# Results for sheets that contain cadmium: ionisation energy, minimum direct gap and electron affinity

This table contains 9 sheets that contain cadmium. Their ionisation energy, minimum direct gap and electron affinity were not taken from experiment but calculated with rSCAN in GPAW 26.7.0.

| crystal | ionisation energy (eV) | minimum direct gap (eV) | electron affinity (eV) |
|---|---|---|---|
| CdH2O2 | 4.7 | 2.9 | 1.84 |
| ZnCdCl4 | 8.3 | 4.8 | 3.45 |
| ZnCdBr4 | 7.5 | 4.0 | 3.52 |
| CdBr2 | 7.7 | 3.9 | 3.76 |
| CdCl2 | 8.4 | 4.6 | 3.78 |
| CdI2 | 6.7 | 3.1 | 3.83 |
| ZnCdI4 | 6.6 | 2.7 | 3.98 |
| ZnCdF4 | 9.1 | 4.6 | 4.49 |
| CdF2 | 9.1 | 4.6 | 4.58 |

Crystals with a larger minimum direct gap tend to have a higher ionisation energy as well. Against this tendency, the ionisation energy of ZnCdCl4 (8.3 eV) is lower than that of ZnCdF4 (9.1 eV), even though the minimum direct gap of ZnCdCl4 (4.8 eV) is larger than that of ZnCdF4 (4.6 eV).